Let's start with the table. It holds the density of states near the Fermi level and net spin moment per atom of 8 films with (110) faces, all computed with PBE in FLEUR.

\begin{tabular}{lrrrr}
\hline
crystal & crystal structure & film & DOS within 0.2 eV of the Fermi level (states/eV per atom) & net moment per atom (μB) \\
\hline
FeCo(110) & – & 10 Å, Fe at the surface & 0.7 & 2.240 \\
Mn2NiAu(110) & P4/mmm & 8.3 Å & 0.5 & 2.147 \\
Mn2Fe3Ni5(110) & – & 9 Å, Mn at the surface & 0.9 & 1.932 \\
FeNi(110) & P4/mmm & 7.1 Å & 1.1 & 1.727 \\
FeRu(110) & – & 8 Å, Ru at the surface & 1.5 & 1.478 \\
Ti2Fe3Co5(110) & – & 10 Å, Ti at the surface & 0.8 & 1.353 \\
CoPt(110) & P4/mmm & 3.8 Å & 1.4 & 1.275 \\
Co2Rh3Re5(110) & – & 10 Å, Co at the surface & 1.3 & 0.166 \\
\hline
\end{tabular}

Of all the crystals here, FeCo(110) has the largest net spin moment per atom, at 2.240 μB, and Co2Rh3Re5(110) has the smallest, at 0.166 μB. The density of states near the Fermi level and the net spin moment per atom mostly pull in opposite directions here. Where the density of states near the Fermi level is higher, the net spin moment per atom is usually smaller. FeNi(110) and Ti2Fe3Co5(110) go against the trend. FeNi(110) has the higher density of states near the Fermi level of the two (1.1 states/eV per atom versus 0.8 states/eV per atom), but its net spin moment per atom of 1.727 μB is larger than the 1.353 μB we get for Ti2Fe3Co5(110). FeRu(110) and Co2Rh3Re5(110) break the pattern too. FeRu(110) has the higher density of states near the Fermi level of the two (1.5 states/eV per atom against 1.3 states/eV per atom), but its net spin moment per atom of 1.478 μB is larger than the 0.166 μB of Co2Rh3Re5(110). The 3 crystals that contain nickel have a mean net spin moment per atom of 1.935 μB. For the rest, the mean is 1.302 μB.